For 8 crystals that contain bismuth, the table gives the band gaps as calculated with PBEsol0 in VASP. Before these calculations, the crystal structures are relaxed with PBEsol. The mean atomic mass follows from the formula alone and is not a result of the calculations.

| crystal | band gap (eV) | mean atomic mass (u) |
|---|---|---|
| LaPtBi (half-Heusler) | 0.736 | 181 |
| NiSnBi2O6 (R3) | 4.465 | 69 |
| BaLaBiI8 (C2) | 2.484 | 136 |
| TaNbBi2O8 (Pm) | 3.820 | 68 |
| Sc3BiO6 (R3) | 4.845 | 44 |
| NbBiO4 (Pmn2_1) | 3.849 | 61 |
| TaBiO4 (Pmn2_1) | 4.063 | 76 |
| Y2ScBiO6 (R3) | 4.872 | 53 |

The data show a broad trend in which the band gap is smaller where the mean atomic mass is higher. Compared with NbBiO4, NiSnBi2O6 has a higher mean atomic mass (69 u against 61 u) but a larger band gap (4.465 eV against 3.849 eV), contrary to the trend. With 4.872 eV, Y2ScBiO6 tops the table in band gap, and LaPtBi comes last with 0.736 eV.